All values in the table below are results of calculations with MACE-MPA-0 in MACE. They give the distance to the site's neighbours and change in volume per atom of 18 point defects in crystals that contain tungsten.

```
crystal	crystal structure	defect	mean distance to neighbours (Å)	change in volume (%)
WO3	Pmmn	Ta-doped, −1% biaxial strain in the (100) plane, cell of 32 atoms	1.97	0.2
Ba2ZnWO6	Fm-3m	Ta-doped, cell of 40 atoms	2.02	0.2
VWC2	Pmm2	6.25% B	2.18	0.5
ZrWN2	P-6m2	Ta-doped, cell of 32 atoms	2.19	-1.1
MgWO4	P2/c	Ag-doped, cell of 24 atoms	2.26	3.2
WMoO6	P4mm	4.17% P, +1.5% biaxial strain in the (001) plane	2.27	6.4
TaWCN	Pmm2	Se-doped, cell of 32 atoms	2.41	3.8
TaW2Si6	C2/m	Mn-doped, cell of 27 atoms	2.57	-1.3
WSi2	I4/mmm	25% As	2.67	4.0
WMoSi2Ge2	P4mm	Nb-doped, cell of 24 atoms	2.69	0.5
WSiGe	Cmcm	As-doped, cell of 36 atoms	2.72	0.8
TaWMo2	Heusler	Mn-doped, cell of 32 atoms	2.75	-0.6
W	bcc	3.12% Nb	2.77	0.5
W2Mo	I4/mmm	Ta-doped, cell of 27 atoms	2.77	0.5
W3MoSi4Ge4	I4mm	12.5% In	2.77	2.3
NbW4	R-3m	14.3% Ta	2.78	0.0
WMo	CsCl type	25% Pb	2.80	6.6
TaNbW2	P2/m	25% Zr	2.85	1.3
```

The change in volume per atom gives no reliable indication of the distance to the site's neighbours in this set. With respect to the change in volume per atom, the extremes are WMo with 25% Pb at 6.6 % and Mn-doped TaW2Si6 at -1.3 %.